### Change in volume per atom and distance to the site's neighbours of point defects in crystals that contain tellurium

Calculations with PBEsol in Quantum ESPRESSO 7.5 give the change in volume per atom and distance to the site's neighbours of the 10 point defects in crystals that contain tellurium listed in the table below.

```
crystal     crystal structure                      defect  change in volume (%)  mean distance to neighbours (Å)
LaAsTe                   Pnma                      25% Se                   1.2                           2.5430
Cd2TeSe                 P-4m2                    12.5% Sb                   0.9                           2.7523
CdHgTeSe                 P3m1  Ga-doped, cell of 36 atoms                  -0.3                           2.5945
Zn2HgTe2Se              I-4m2  Al-doped, cell of 30 atoms                  -0.4                           2.6429
Cd2Hg3Te5                 R3m                    16.7% Al                  -0.7                           2.7289
Pb2TeS                   R-3m   P-doped, cell of 28 atoms                  -1.1                           2.8971
Zn3Hg3Te5S               P3m1                    11.1% Cu                  -1.2                           2.5642
Cd2HgTe3                 P3m1  Se-doped, cell of 24 atoms                  -1.5                           2.6807
Zn3HgTe4                 Amm2                      25% Sb                  -1.5                           2.6568
MgCd2HgTe4                 Cm                    12.5% Cu                  -2.3                           2.5816
```

The largest change in volume per atom in the table belongs to LaAsTe with 25% Se (1.2 %), the smallest to MgCd2HgTe4 with 12.5% Cu (-2.3 %). For the crystals at hand, the distance to the site's neighbours does not follow the change in volume per atom in any recognisable way.